I calculated the density, band gap and mean nearest-neighbour distance of 14 crystals of space group R3c with PBEsol, running Quantum ESPRESSO, and set out the values in the table below. Note that only the mean atomic mass is not calculated here: it is determined by the formula.

| crystal | density (g/cm³) | band gap (eV) | mean nearest-neighbour distance (Å) | mean atomic mass (u) |
|---|---|---|---|---|
| CsPbF3 | 6.078 | 3.3 | 2.49 | 79 |
| RuBiO3 | 10.094 | 0.0 | 2.10 | 72 |
| Ag3AsS3 | 5.736 | 0.8 | 2.35 | 71 |
| TaAgO3 | 9.350 | 1.8 | 2.06 | 67 |
| AlBiS3 | 5.269 | 1.3 | 2.46 | 66 |
| NaTaS3 | 4.813 | 0.8 | 2.41 | 60 |
| AgNbO3 | 6.871 | 1.8 | 1.99 | 50 |
| ZnSnO3 | 6.828 | 1.3 | 2.01 | 46 |
| VInO3 | 6.442 | 0.0 | 2.00 | 43 |
| YScO3 | 4.784 | 4.6 | 2.09 | 36 |
| AgNO3 | 4.443 | 1.5 | 1.49 | 34 |
| TiZnO3 | 5.247 | 2.9 | 1.89 | 32 |
| VFeO3 | 5.312 | 0.0 | 1.90 | 31 |
| TiFeO3 | 4.989 | 0.0 | 1.92 | 30 |

Looking down the table, I see that the crystals with a higher mean atomic mass mostly show a larger mean nearest-neighbour distance too. A counterexample: RuBiO3 (mean atomic mass 72 u, mean nearest-neighbour distance 2.10 Å) and AlBiS3 (mean atomic mass 66 u, mean nearest-neighbour distance 2.46 Å). The mean atomic mass of RuBiO3 is higher, yet its mean nearest-neighbour distance is smaller. The mean nearest-neighbour distance ranges from 1.49 Å for AgNO3 to 2.49 Å for CsPbF3.